Entries: 8 point defects in crystals that contain sulfur. Columns: defect formation energy and density of states near the Fermi level, as calculated with PBE in SIESTA 5.4.2.

| crystal | crystal structure | defect | defect formation energy (eV) | DOS within 0.4 eV of the Fermi level (states/eV per atom) |
|---|---|---|---|---|
| Hf2S | P6_3/mmc | S vacancy, cell of 23 atoms | 4.293 | 0.48 |
| Cr2HgS4 | spinel | Cr vacancy, cell of 27 atoms | 4.058 | 0.29 |
| Hf2CS | R-3m | S vacancy, cell of 27 atoms | 3.573 | 0.31 |
| Pt3Bi2S2 | I2_13 | Bi vacancy, cell of 27 atoms | 1.677 | 0.28 |
| NbSF2 | P4/mmm | Nb vacancy, cell of 31 atoms | 0.793 | 0.27 |
| CrCoS2Br2 | – | Br-on-S antisite (site 2 of 2), sheet, cell of 36 atoms | 0.654 | 0.36 |
| FeCu2GeS4 | I-42m | Fe-on-Ge antisite, cell of 32 atoms | 0.470 | 0.47 |
| NbS2 | – | S vacancy, sheet, cell of 35 atoms | -0.204 | 0.40 |

No clear link between the defect formation energy and the density of states near the Fermi level is visible here. The S vacancy in Hf2S has the highest defect formation energy (4.293 eV), the S vacancy in NbS2 the lowest (-0.204 eV). Defect energies are for neutral defects, with atoms exchanged with the pure elements.